This section reports substitution energy and density of states near the Fermi level of 8 point defects in crystals that contain zirconium, computed with r2SCAN in VASP.

| crystal | crystal structure | defect | substitution energy (eV) | DOS within 0.4 eV of the Fermi level (states/eV per atom) |
|---|---|---|---|---|
| Zr2S | CdI2 type | Se-doped, cell of 27 atoms | 1.0 | 0.42 |
| ZrTi3N4 | Pm-3m | Pb-doped, cell of 32 atoms | 9.0 | 0.40 |
| Zr2InN | P6_3/mmc | P-doped, cell of 32 atoms | 1.9 | 0.40 |
| Zr2W2C3 | R3m | Cl-doped, cell of 28 atoms | 1.8 | 0.36 |
| ZrTe | WC type | I-doped, cell of 36 atoms | 1.4 | 0.33 |
| ZrAl3 | I4/mmm | Sc-doped, cell of 32 atoms | 0.3 | 0.24 |
| YZrN2 | R-3m | Ti-doped, cell of 28 atoms | 0.8 | 0.24 |
| ZrHf2C3 | P-3m1 | Cl-doped, cell of 24 atoms | 0.6 | 0.17 |

There is a tendency for the substitution energy to be higher in crystals whose density of states near the Fermi level is higher, with some exceptions. Se-doped Zr2S and Cl-doped Zr2W2C3 do not follow this tendency. Se-doped Zr2S has the higher density of states near the Fermi level (0.42 states/eV per atom against 0.36 states/eV per atom), but its substitution energy (1.0 eV) is lower than that of Cl-doped Zr2W2C3 (1.8 eV). Se-doped Zr2S has the highest density of states near the Fermi level in this set (0.42 states/eV per atom). The lowest value is that of Cl-doped ZrHf2C3 (0.17 states/eV per atom). The defects carry no charge, and the atoms added or removed are exchanged with the pure elements.